# Computed refractive index, elastic constant C13, shear modulus and bulk modulus for crystals that contain gallium

Listed below are 15 crystals that contain gallium with their refractive index, elastic constant C13, shear modulus and bulk modulus, all calculated with PBE using VASP.

| crystal | structure | long-wavelength refractive index | C13 (GPa) | shear modulus (GPa) | bulk modulus (GPa) |
|---|---|---|---|---|---|
| ZnGa2Se4 | I-4 | 2.8 | 27.76 | 23.6 | 37 |
| YGaN2 | P-4m2 | 2.7 | 106.67 | 35.3 | 125 |
| Sc2GaInO6 | P-3m1 | 2.2 | 75.56 | 41.0 | 153 |
| GaAgO2 | P6_3/mmc | 2.5 | 68.10 | 45.8 | 136 |
| GaAlP2 | P-4m2 | 3.1 | 56.64 | 49.0 | 80 |
| AlGa4P5 | I-4m2 | 3.2 | 54.35 | 50.4 | 78 |
| ScGa2BiO6 | R3 | 2.4 | 70.87 | 58.8 | 134 |
| LuGaO3 | R3c | 2.1 | 74.72 | 63.6 | 137 |
| LaGa2BiO6 | R3 | 2.4 | 61.97 | 63.9 | 127 |
| YGaO3 | P6_3/mmc | 2.1 | 133.80 | 70.4 | 160 |
| GaInO3 | P6_3/mmc | 2.2 | 118.42 | 72.6 | 167 |
| ScGa3O6 | R3 | 2.1 | 110.21 | 78.2 | 186 |
| Al2GaInN4 | P-42m | 2.4 | 131.11 | 92.2 | 167 |
| Al5GaN6 | P31m | 2.2 | 93.24 | 118.2 | 190 |
| GaAlN2 | R-3m | 2.5 | 65.99 | 163.2 | 231 |

A higher elastic constant C13 mostly goes with a lower refractive index in this table. Al2GaInN4 has a higher elastic constant C13 than LuGaO3, 131.11 GPa against 74.72 GPa. Its refractive index is nevertheless higher, 2.4 against 2.1. The highest elastic constant C13 in the table belongs to YGaO3, at 133.80 GPa, and the lowest to ZnGa2Se4, at 27.76 GPa. Averaged over the 3 crystals that contain indium, the elastic constant C13 is 108.36 GPa. The remaining crystals average 77.03 GPa.